Results for films with (0001) faces: net spin moment per atom and density of states near the Fermi level

For each of 6 films with (0001) faces, the table gives net spin moment per atom and density of states near the Fermi level. Values are results of LDA (VWN) calculations carried out with FLEUR. The calculations were performed on structures previously relaxed with PBE.

| crystal | crystal structure | film | net moment per atom (μB) | DOS within 0.2 eV of the Fermi level (states/eV per atom) |
|---|---|---|---|---|
| TbY2(0001) | – | 9 Å, Y at the surface | 2.183 | 4.27 |
| NiRhIr(0001) | – | 13 Å, Rh at the surface | 0.295 | 1.71 |
| NiIr2(0001) | – | 13 Å, Ir at the surface | 0.000 | 1.67 |
| NiPdIr(0001) | – | 13 Å, Pd at the surface | 0.145 | 1.50 |
| Co(0001) | hcp | 6.0 Å | 1.719 | 1.26 |
| Co5Ir2(0001) | – | 14 Å, Ir at the surface | 1.202 | 1.10 |

Sorting the crystals by density of states near the Fermi level gives no systematic ordering of the net spin moment per atom.